### Table of band gaps for crystals of space group P4/mmm

Here we compare 12 crystals of space group P4/mmm. We calculate their band gaps with HSE06@PBE, using GPAW 26.7.0. Before these calculations, we relax the crystal structures with PBEsol. Unlike the other columns, the mean atomic mass is not a calculated result but follows from the formula.

| crystal | band gap (eV) | mean atomic mass (u) |
|---|---|---|
| Na2CaOF2 | 3.8 | 23.34 |
| AlGaF6 | 7.6 | 26.34 |
| SrLi2PbH6 | 1.0 | 31.47 |
| Na2BrF | 6.1 | 36.22 |
| AlTlF4 | 5.4 | 51.23 |
| HfSnO4 | 2.4 | 60.20 |
| Cs2NaBiF6 | 4.4 | 61.18 |
| Ta2AgBiO7 | 3.0 | 71.89 |
| Cs3LiIBrCl2 | 4.4 | 85.42 |
| Cs3NaIBrCl2 | 4.6 | 87.43 |
| CsKSn2Br6 | 0.9 | 88.89 |
| Cs3KIBrCl2 | 5.1 | 89.44 |

AlGaF6 has the largest band gap in the table, 7.6 eV, and CsKSn2Br6 has the smallest band gap, 0.9 eV. In this table, the band gap and the mean atomic mass show no clear relation. The series Cs3LiIBrCl2 4.4 eV, Cs3NaIBrCl2 4.6 eV, Cs3KIBrCl2 5.1 eV changes one element down a group, and the band gap grows with each step.